**Computed bulk modulus, volume per atom and birefringence across crystals that contain potassium**

Set: 13 crystals that contain potassium. Quantities: bulk modulus, volume per atom and birefringence. Source: PBEsol calculations in VASP.

| crystal | bulk modulus (GPa) | volume per atom (Å³) | birefringence, extraordinary less ordinary index |
|---|---|---|---|
| K2Li2HfTiN4 (I-42m) | 66 | 15.991 | -0.68 |
| KLaTe2 (R-3m) | 27 | 37.682 | -0.43 |
| CsKHCl (P4mm) | 13 | 32.882 | -0.04 |
| KLaSn2O6 (P4/mmm) | 157 | 13.396 | -0.02 |
| CsKSnF6 (P3m1) | 25 | 17.520 | -0.02 |
| K2NaAlF6 (Fm-3m) | 50 | 13.374 | 0.00 |
| CsKNaAlH6 (F-43m) | 28 | 14.143 | 0.00 |
| CsKSnCl6 (F-43m) | 12 | 29.134 | 0.00 |
| KPbF3 (cubic perovskite) | 44 | 21.656 | 0.00 |
| RbK2TaO8 (I-4) | 34 | 15.475 | 0.01 |
| KNa2AsO4 (I-42m) | 44 | 15.084 | 0.01 |
| RbKS (P4/nmm) | 18 | 32.636 | 0.04 |
| KTcO4 (I4_1/a) | 22 | 16.775 | 0.05 |

A larger volume per atom usually goes with a lower bulk modulus in this table. The trend fails for K2Li2HfTiN4 against CsKNaAlH6. Volume per atom: 15.991 Å³ and 14.143 Å³. Bulk modulus: 66 GPa and 28 GPa. The bulk modulus of K2Li2HfTiN4 is higher despite the larger volume per atom.